The table below holds the density of states near the Fermi level and lattice parameter a of 10 crystals of space group R-3m that contain nitrogen. All values were calculated with PBEsol in Quantum ESPRESSO.

```
crystal    DOS within 0.2 eV of the Fermi level (states/eV per atom)  a (Å)
Cd2NF                                                           0.16  3.455
Ti2N                                                            0.78  2.990
Hf4C3N                                                          0.15  3.246
Hf2V3N5                                                         0.66  3.031
CdSiN2                                                          0.20  3.545
Ti4C3N                                                          0.21  3.022
ZrV4N5                                                          0.70  2.960
ZrTaNb2N4                                                       0.39  3.126
GaBiN2                                                          0.08  3.293
Nb5C2N3                                                         0.43  3.111
```

On the whole, the lattice parameter a falls as the density of states near the Fermi level rises, though not in every case. The tendency does not hold for CdSiN2 and Hf4C3N: the density of states near the Fermi level of CdSiN2 is higher (0.20 states/eV per atom against 0.15 states/eV per atom), but its lattice parameter a, 3.545 Å, is larger than that of Hf4C3N, 3.246 Å. Also contrary to the tendency, Nb5C2N3 has a higher density of states near the Fermi level than Ti4C3N, 0.43 states/eV per atom compared with 0.21 states/eV per atom, while its lattice parameter a, at 3.111 Å, is larger than the 3.022 Å found for Ti4C3N. Of the crystals listed, Ti2N has the highest density of states near the Fermi level, at 0.78 states/eV per atom, and GaBiN2 the lowest density of states near the Fermi level, at 0.08 states/eV per atom.